## Electronic permittivity, static permittivity and formation energy in a set of crystals of space group Cm

Below are the electronic permittivity, static permittivity and formation energy of 7 crystals of space group Cm. They were calculated with PBEsol. The program was the unnamed code.

```
crystal        electronic relative permittivity  static relative permittivity  formation energy (eV/atom)
CuAg2C3S3N3                               4.196                           5.8                        0.24
Na2LiSc3N3Cl3                             4.904                          12.5                       -1.63
AlGa2BN4                                  5.500                          16.5                       -0.76
Ga4Te2SeS3                                6.988                           9.7                       -0.55
B2AsN                                     8.451                          10.0                       -0.18
Al3Ga2InP6                                9.440                          11.7                       -0.44
B2AsP                                     9.550                           9.7                       -0.22
```

As a rule, a higher formation energy goes with a lower static permittivity in this table. B2AsN and Ga4Te2SeS3 go against this tendency. The formation energy of B2AsN is higher, at -0.18 eV/atom against -0.55 eV/atom. Yet its static permittivity is higher, at 10.0 against 9.7. No crystal in the table has a formation energy above that of CuAg2C3S3N3, which is 0.24 eV/atom. None has a formation energy below that of Na2LiSc3N3Cl3, which is -1.63 eV/atom.